Table of density and lattice parameter a for crystals of the CdI2 type

This table contains 12 crystals of the CdI2 type. Their density and lattice parameter a were not taken from experiment but calculated with PET-MAD-S 1.6 in UPET 0.3.1. The mean atomic mass listed in the table follows from the formula of each crystal rather than from the computed results.

| crystal | mean atomic mass (u) | density (g/cm³) | a (Å) |
|---|---|---|---|
| BaSi2 | 64.5 | 4.22 | 4.0484 |
| PtBi2 | 204.3 | 12.39 | 4.1870 |
| IrTe2 | 149.1 | 10.03 | 3.9627 |
| Ti2O | 37.2 | 5.09 | 2.9487 |
| Al2Ge | 42.2 | 4.19 | 2.9052 |
| Al2Pb | 87.1 | 6.60 | 3.2100 |
| Zr2S | 71.5 | 5.84 | 3.5187 |
| Ta2N | 125.3 | 15.56 | 3.0716 |
| Al2Sn | 57.6 | 4.81 | 3.1059 |
| Nb2C | 65.9 | 7.72 | 3.1290 |
| V2C | 38.0 | 5.87 | 2.8655 |
| Al2Ni | 37.6 | 4.62 | 2.7825 |

At the upper end of the range of lattice parameter a lies PtBi2 with 4.1870 Å. At the lower end lies Al2Ni with 2.7825 Å. A tendency is seen for the lattice parameter a to be larger where the mean atomic mass is higher. An exception to this tendency is Ta2N: its mean atomic mass is higher than that of BaSi2 (125.3 u against 64.5 u), yet its lattice parameter a is smaller (3.0716 Å against 4.0484 Å). Another exception is given by V2C and Ti2O. Although the mean atomic mass of V2C is higher than that of Ti2O (38.0 u against 37.2 u), the lattice parameter a of V2C is smaller (2.8655 Å against 2.9487 Å). The 4 crystals that contain aluminium have a mean lattice parameter a of 3.0009 Å, the remaining ones a mean of 3.4665 Å. When one element is exchanged for the next heavier member of its group, as in Al2Ge 2.9052 Å, Al2Sn 3.1059 Å, Al2Pb 3.2100 Å, the lattice parameter a rises each time.